### Calculated volume per atom and density of crystals of space group P4/mmm that contain sulfur

The table below lists the volume per atom and density of 13 crystals of space group P4/mmm that contain sulfur, as calculated with LDA in CP2K 2026.2. Unlike the other columns, the mean atomic mass is obtained from the formula alone and was not calculated.

```
crystal,mean atomic mass (u),volume per atom (Å³),density (g/cm³)
Mg2SeS,39.9,18.7,3.54
YScS2,49.5,18.3,4.50
SeS,55.5,18.8,4.89
Zn4Se3S,66.3,17.3,6.36
Ge4Se3S,69.9,20.4,5.69
Zn2TeS,72.6,19.1,6.32
Ga2TeS,74.8,20.9,5.95
Ge2TeS,76.2,22.2,5.69
Zn2In2Se3S,78.7,20.2,6.45
GeSnTeS,87.8,24.6,5.93
PbSnS2,97.5,23.8,6.82
Sn2TeS,99.3,27.1,6.09
SnPb3Te3S,144.4,29.8,8.03
```

The highest density in the table is found for SnPb3Te3S, at 8.03 g/cm³, and the lowest density for Mg2SeS, at 3.54 g/cm³. On the whole, a higher mean atomic mass is accompanied by a higher density, though some exceptions occur. If Ge2TeS is compared with Zn4Se3S, the tendency is seen to be reversed. The mean atomic mass of Ge2TeS (76.2 u) is higher than that of Zn4Se3S (66.3 u), whereas its density (5.69 g/cm³) is lower than that of Zn4Se3S (6.36 g/cm³). The atoms of Ge2TeS are heavier than those of Zn4Se3S, yet Ge2TeS has the lower density. The reason is that they take up more room (22.2 Å³ against 17.3 Å³), and density is the mean atomic mass divided by the volume per atom. If the crystals that contain tin are taken separately, 4 in number, their mean density is found to be 6.72 g/cm³, compared with 5.49 g/cm³ for the remainder.

With LDA, volumes are usually slightly underestimated, and the densities slightly overestimated.